### Table of mean nearest-neighbour distance and effective hole mass for crystals that contain lead

Calculations with LDA in VASP were carried out for 14 crystals that contain lead, and the resulting mean nearest-neighbour distance and effective hole mass are collected in the table.

\begin{tabular}{lrr}
\hline
crystal & mean nearest-neighbour distance (Å) & hole mass (mₑ) \\
\hline
MgPbTeSe (P3m1) & 2.735 & 0.43 \\
MgPbS2 (R3m) & 2.513 & 0.67 \\
BaTi2PbO6 (I4mm) & 2.043 & 0.83 \\
CsPb2Cl5 (I4/mcm) & 2.877 & 1.65 \\
VInPb2O6 (Amm2) & 1.949 & 0.58 \\
Ba4ZrPb3O12 (Im-3m) & 2.271 & 0.72 \\
ZrTi2Pb3O9 (Cmmm) & 2.073 & 0.45 \\
MgWPb2O6 (Fm-3m) & 2.100 & 0.43 \\
ZrTiPb2O6 (P4/mmm) & 2.124 & 0.41 \\
TiPbO4 (Cmmm) & 1.980 & 1.71 \\
La2SnPbO6 (R3) & 2.168 & 2.00 \\
ZrSn2Pb3O9 (P4/mmm) & 2.190 & 1.62 \\
CsPb2I5 (I4/mcm) & 3.237 & 0.82 \\
TaAlPb2O6 (P4/mmm) & 2.065 & 0.44 \\
\hline
\end{tabular}

In terms of effective hole mass, La2SnPbO6 comes out on top with 2.00 mₑ, and ZrTiPb2O6 at the bottom with 0.41 mₑ. In this set of crystals, effective hole mass and mean nearest-neighbour distance do not appear to be related in any clear way. CsPb2Cl5 and ZrSn2Pb3O9 have almost the same effective hole mass (1.65 mₑ and 1.62 mₑ), but clearly differ in mean nearest-neighbour distance (2.877 Å and 2.190 Å).